# The lattice parameter a and density of some crystals of the Cu3Au type

Below are 19 crystals of the Cu3Au type. Their lattice parameter a and density come from calculations with SevenNet-0 in SevenNet.

| crystal | a (Å) | density (g/cm³) |
|---|---|---|
| YAl3 | 4.2636 | 3.64 |
| Mg3Pd | 4.1923 | 4.04 |
| Al3Mo | 3.9450 | 4.78 |
| Ti3Cu | 3.9726 | 5.49 |
| AgSn3 | 4.6611 | 7.61 |
| MgAg3 | 4.1720 | 7.96 |
| TiCo3 | 3.6005 | 7.99 |
| FeCo3 | 3.5514 | 8.62 |
| InCu3 | 3.8615 | 8.81 |
| CaPb3 | 4.9543 | 9.04 |
| SrBi3 | 5.0720 | 9.09 |
| Ni3Ge | 3.5657 | 9.11 |
| Ni3Sb | 3.7238 | 9.58 |
| Pd3Sn | 4.0470 | 10.97 |
| Cu3Au | 3.7743 | 11.97 |
| AuBi3 | 4.8353 | 12.10 |
| Cu3Pt | 3.7187 | 12.46 |
| ScIr3 | 3.9505 | 16.74 |
| FePt3 | 3.8817 | 18.20 |

FePt3 has the highest density in the table, at 18.20 g/cm³. YAl3 has the lowest density, at 3.64 g/cm³. There is no clear trend between lattice parameter a and density in this set of crystals. Al3Mo and ScIr3 have almost the same lattice parameter a, 3.9450 Å and 3.9505 Å. But their density is clearly different: 4.78 g/cm³ for Al3Mo and 16.74 g/cm³ for ScIr3.